## Values of ionisation energy, band gap and electron affinity for a set of films that contain aluminium

Below are the ionisation energy, band gap and electron affinity of 12 films that contain aluminium, all calculated with r2SCAN+D3(BJ) in VASP. For the geometries, I used structures relaxed with PBEsol.

```
crystal          crystal structure                    film  ionisation energy (eV)  band gap (eV)  electron affinity (eV)
Al2O3(0001)                      –  9 Å, Al at the surface                    7.03            5.7                     1.3
AlN(10-10)                wurtzite                  13.5 Å                    5.86            3.2                     2.7
AlP(110)               zinc blende                   3.9 Å                    6.30            2.6                     3.7
AlAs(11-20)               wurtzite                   8.0 Å                    5.81            2.0                     3.8
Al2CS(11-20)                  P3m1                   8.6 Å                    4.84            1.7                     3.2
Al3As2P(11-20)                P3m1                   7.9 Å                    5.78            1.5                     4.3
Al2SbP(11-20)                 P3m1                   8.2 Å                    5.33            1.5                     3.8
Al6As5P(010)                    Cm                  18.0 Å                    5.69            1.3                     4.4
Al2BAs2P(010)                    –  11 Å, P at the surface                    4.90            0.9                     4.0
Al2InSbAs2(010)               Imm2                   8.5 Å                    4.89            0.8                     4.1
Al3GaSb4(11-20)                R3m                  10.9 Å                    4.97            0.7                     4.3
Al4C3(11-20)                  R-3m                   5.0 Å                    4.77            0.5                     4.3
```

- In terms of ionisation energy, the range runs from 4.77 eV for Al4C3(11-20) up to 7.03 eV for Al2O3(0001).
- Crystals with a higher ionisation energy mostly have a larger band gap as well, though not in every case.
- Al6As5P(010) doesn't follow this. Its ionisation energy is higher than that of Al2CS(11-20) (5.69 eV against 4.84 eV), yet its band gap, 1.3 eV, is smaller than the 1.7 eV of Al2CS(11-20).
- On average, the ionisation energy is 5.06 eV for the 3 crystals that contain antimony and 5.66 eV for the others.